**Table of maximum atomic spin moment and density of states near the Fermi level: films that contain titanium**

I used VASP with r2SCAN to calculate the maximum atomic spin moment and density of states near the Fermi level of the 9 films that contain titanium in this table. Before these calculations I had relaxed all crystal structures with PBEsol.

\begin{tabular}{lrrrr}
\hline
crystal & crystal structure & film & max. spin moment of an atom (μB) & DOS within 0.2 eV of the Fermi level (states/eV per atom) \\
\hline
HfTi6In(0001) & – & 9 Å, In at the surface & 0.83 & 1.0 \\
HfTi6Al(0001) & – & 9 Å, Al at the surface & 0.87 & 1.0 \\
Ti6SnPb(0001) & – & 10 Å, Sn at the surface & 0.89 & 0.9 \\
TiAu(110) & – & 7 Å, Au at the surface & 1.01 & 0.8 \\
Ti2Co(100) & I4/mmm & 11.8 Å & 1.24 & 0.8 \\
Ti2V2CN(100) & C2/m & 6.8 Å & 1.39 & 0.7 \\
TiCrN2(110) & P4/mmm & 8.3 Å & 2.87 & 0.3 \\
Zr2Ti2CrN5(010) & Immm & 4.4 Å & 3.03 & 0.5 \\
Ti8Mn4C3O3(110) & – & 7 Å, Mn at the surface & 3.70 & 0.5 \\
\hline
\end{tabular}

The maximum atomic spin moment ranges from 0.83 μB for HfTi6In(0001) to 3.70 μB for Ti8Mn4C3O3(110). Sorting by maximum atomic spin moment roughly reverses the order by density of states near the Fermi level, since larger maximum atomic spin moments tend to come with lower densities of states near the Fermi level. Ti8Mn4C3O3(110) and TiCrN2(110) go against this. Ti8Mn4C3O3(110) has the larger maximum atomic spin moment of the two, 3.70 μB compared with 2.87 μB, but its density of states near the Fermi level, 0.5 states/eV per atom, is higher than the 0.3 states/eV per atom of TiCrN2(110). Mean maximum atomic spin moment: 2.43 μB for the 3 crystals that contain nitrogen, 1.42 μB for the others.